Using SIESTA 5.4.2 at the LDA level, we computed the band gaps of 15 crystals that contain zinc. The table collects these results. The crystal structures had been relaxed with PBE+D3(BJ) before these calculations. The mean atomic mass in the table is not a result of the calculations. It follows from the formula alone. Keep in mind that band gaps calculated with LDA are usually smaller than measured ones.

\begin{tabular}{lrrr}
\hline
crystal & structure & band gap (eV) & mean atomic mass (u) \\
\hline
ZnAl2SiO6 & P-3m1 & 0.61 & 24.3 \\
ZnSiCS & R3m & 0.00 & 34.4 \\
ZnIn2SiO6 & P-6m2 & 0.00 & 41.9 \\
Sr2CaZn2Sb2O8 & I4/mmm & 0.00 & 47.8 \\
MgZnSn2O4 & P4mm & 1.29 & 48.9 \\
CaZnSn2O4 & P4mm & 1.54 & 50.9 \\
ZnCuSn2O4 & P4mm & 0.00 & 53.8 \\
ZnFeAsCl & Cm & 0.00 & 57.9 \\
ZnCdSn2O4 & P4mm & 1.04 & 59.9 \\
ZnIn2S4 & R3m & 0.33 & 60.5 \\
TiZnBi2O6 & P4mm & 1.47 & 62.7 \\
ZnIn2Ag2S5 & P3m1 & 0.00 & 67.1 \\
ZnPbSeS & P3m1 & 0.21 & 95.9 \\
ZnHgSe2 & P-6m2 & 0.00 & 106.0 \\
ZnSnTe2 & R3m & 0.20 & 109.8 \\
\hline
\end{tabular}

For these crystals, the band gap and the mean atomic mass appear to vary independently of each other. Averaged over the 8 crystals that contain oxygen, the band gap is 0.74 eV. For the remaining crystals the average is 0.11 eV.